The following table contains calculated formation energy, elastic constant C12, volume per atom and elastic constant C33 for 9 crystals that contain gallium. All calculations used SevenNet-l3i5 and were run in SevenNet.

```
crystal	structure	formation energy (eV/atom)	C12 (GPa)	volume per atom (Å³)	C33 (GPa)
Al2GaInSe6	R3	-0.57	59.2	22.909	85.01
Ga2In2SbAs3	R3m	-0.21	31.5	28.326	87.14
AlGaIn2Se6	R3	-0.50	57.0	24.215	92.26
LaAlGa2S6	P4/mmm	-0.53	103.6	21.225	94.61
Al4GaAs5	R3m	-0.48	43.2	23.654	117.00
GaInAsN	R3m	-0.08	59.8	19.553	134.94
Mg3GaInO6	R3m	-2.24	103.4	12.184	204.06
YAl2GaO6	R3	-2.78	147.6	10.382	265.76
Zn2Ga2O5	P6_3/mmc	-1.63	157.2	11.381	280.96
```

The elastic constant C12 ranges from 31.5 GPa for Ga2In2SbAs3 to 157.2 GPa for Zn2Ga2O5. On the whole, the volume per atom tends to be smaller where the elastic constant C12 is higher.

The trend does not hold for AlGaIn2Se6 and Al4GaAs5. The elastic constant C12 is higher for AlGaIn2Se6 (57.0 GPa) than for Al4GaAs5 (43.2 GPa), but the volume per atom of AlGaIn2Se6, 24.215 Å³, is larger than the 23.654 Å³ of Al4GaAs5. Averaged over the 3 crystals that contain oxygen, the elastic constant C12 is 136.1 GPa. For the other crystals the average is 59.0 GPa. LaAlGa2S6 (103.6 GPa) and Mg3GaInO6 (103.4 GPa) differ little in elastic constant C12. Their volumes per atom, 21.225 Å³ and 12.184 Å³, are however clearly distinct.